Density of states near the Fermi level and work function of films with (110) faces, calculated

We calculated density of states near the Fermi level and work function for 7 films with (110) faces. The runs used PW91 in VASP. Results are in the table. Before these calculations, the structures were relaxed with PBE.

```
crystal            crystal structure                     film  DOS within 0.2 eV of the Fermi level (states/eV per atom)  work function (eV)
CrAu4(110)                      I4/m                    9.2 Å                                                       0.50                 5.1
AlNi(110)                  CsCl type                   12.3 Å                                                       0.49                 4.8
CoCuAs4(110)                     P-1                   11.6 Å                                                       0.53                 4.8
Nb2Ni5Mo3Si5(110)                  –  10 Å, Nb at the surface                                                       0.99                 4.4
AuPt(110)                          –  12 Å, Au at the surface                                                       0.93                 5.6
CoN(110)                 zinc blende                    9.0 Å                                                       0.63                 5.1
AgSe(110)                zinc blende                   10.5 Å                                                       0.93                 5.9
```

In this table the work function and the density of states near the Fermi level show no clear relation. The density of states near the Fermi level of Nb2Ni5Mo3Si5(110) is the highest in the set (0.99 states/eV per atom). The density of states near the Fermi level of AlNi(110) is the lowest (0.49 states/eV per atom).